Computed volume per atom, density of states near the Fermi level and density, crystals of space group I4/mmm

The volume per atom, density of states near the Fermi level and density shown here were calculated for 10 crystals of space group I4/mmm with CP2K 2026.2 at the PBE level.

| crystal | volume per atom (Å³) | DOS within 0.2 eV of the Fermi level (states/eV per atom) | density (g/cm³) |
|---|---|---|---|
| WAs2 | 19.07 | 0.83 | 9.7 |
| Al4Rh3 | 15.03 | 0.38 | 6.6 |
| Nb2Se5 | 40.38 | 0.55 | 3.4 |
| Cu2Ir | 13.00 | 0.91 | 13.6 |
| SrAg2Si2 | 20.56 | 0.29 | 5.8 |
| LaCo2C2 | 12.33 | 0.50 | 7.6 |
| Ga3W | 15.64 | 0.74 | 10.4 |
| Ti2W | 16.66 | 1.76 | 9.3 |
| Zr5C2N3 | 12.47 | 0.27 | 7.0 |
| ZrGa3 | 17.68 | 0.29 | 7.1 |

For most crystals, the higher the density, the higher the density of states near the Fermi level. Compare ZrGa3 and Nb2Se5. With 7.1 g/cm³, the density of ZrGa3 is higher than the 3.4 g/cm³ of Nb2Se5, yet its density of states near the Fermi level, 0.29 states/eV per atom, is lower than 0.55 states/eV per atom.

The densities here are likely slightly too low, since PBE usually overestimates volumes a little.